Table of elastic constant C44 and bulk modulus for crystals of space group P4/nmm

The table lists elastic constant C44 and bulk modulus for 10 crystals of space group P4/nmm, calculated with PET-OMat-S in UPET 0.3.1.

```
crystal,C44 (GPa),bulk modulus (GPa)
WSiGe,136,176.84
ZrAgGe2,57,96.67
CaFeSbF,32,93.11
ZrCuSn2,41,91.54
NbSiAs,84,153.37
YMnAl,20,62.63
NaAgSe,15,35.26
NaEuInHg,18,24.81
MoSiGe,140,166.92
InFe2Co4Ge,100,168.97
```

Crystals with a higher bulk modulus tend to have a higher elastic constant C44. Against the trend, WSiGe, although its bulk modulus (176.84 GPa) is higher than that of MoSiGe (166.92 GPa), has an elastic constant C44 of 136 GPa, which is lower than the 140 GPa of MoSiGe.

The elastic constant C44 is highest for MoSiGe (140 GPa) and lowest for NaAgSe (15 GPa). For the 3 entries that contain silicon, the mean elastic constant C44 is 120 GPa, compared with 40 GPa for all other entries.